**Calculated band gaps for crystals of space group Ibam**

The table lists band gaps for 10 crystals of space group Ibam, calculated with HSE06@PBE in GPAW. Before these calculations, the structures were relaxed with PBEsol. Unlike the other columns, the mean atomic mass comes from the formula and was not calculated.

| crystal | band gap (eV) | mean atomic mass (u) |
|---|---|---|
| La2NCl3 | 4.697 | 66 |
| Na3AgS2 | 3.296 | 40 |
| Li3AuS2 | 2.601 | 47 |
| LiAg3S2 | 2.376 | 66 |
| Cs2SiP2 | 2.076 | 71 |
| Cs2SiAs2 | 1.786 | 89 |
| K2GeAs2 | 1.532 | 60 |
| Ba2ZnAs2 | 1.187 | 98 |
| InAg3S2 | 0.823 | 84 |
| Ba2ZnSb2 | 0.757 | 117 |

In most pairs, the crystal with the larger band gap has the lower mean atomic mass. Compare La2NCl3 with Li3AuS2. With 4.697 eV, La2NCl3 has a larger band gap than Li3AuS2 (2.601 eV), and still its mean atomic mass of 66 u is higher than that of Li3AuS2, which is 47 u. La2NCl3 tops the table in band gap with 4.697 eV, while Ba2ZnSb2 comes last with 0.757 eV.